## Poisson's ratio and Young's modulus of crystals that contain tin

Below are calculated values of the Poisson's ratio and Young's modulus for 9 crystals that contain tin, obtained with PET-OMat-S in UPET.

| crystal | structure | Poisson's ratio | Young's modulus (GPa) |
|---|---|---|---|
| MgSn3O4 | Amm2 | 0.32 | 67 |
| NiCu2Ag3Sn2 | Pmm2 | 0.37 | 68 |
| ZrSi5SnC5 | P3 | 0.32 | 167 |
| SnPb3C2 | C222_1 | 0.31 | 62 |
| ZnSn5Se5S | Pm | 0.29 | 24 |
| Ge2Sn2TeSe3 | Cm | 0.29 | 37 |
| Hf2Sn2TeSe4S3 | P1 | 0.23 | 14 |
| Sn8Te4SeS3 | R-3m | 0.30 | 55 |
| GeSnTeSe | P4/mmm | 0.27 | 63 |

On the whole, crystals with a higher Poisson's ratio also tend to have a higher Young's modulus, although the trend is not without exceptions. Sn8Te4SeS3 and GeSnTeSe go against this tendency: with a Poisson's ratio of 0.30, Sn8Te4SeS3 exceeds GeSnTeSe (0.27) in this respect, yet its Young's modulus, 55 GPa, is lower than that of GeSnTeSe, 63 GPa. Taken as a group, the 5 crystals that contain selenium average 0.28 in Poisson's ratio, against 0.33 for all other entries.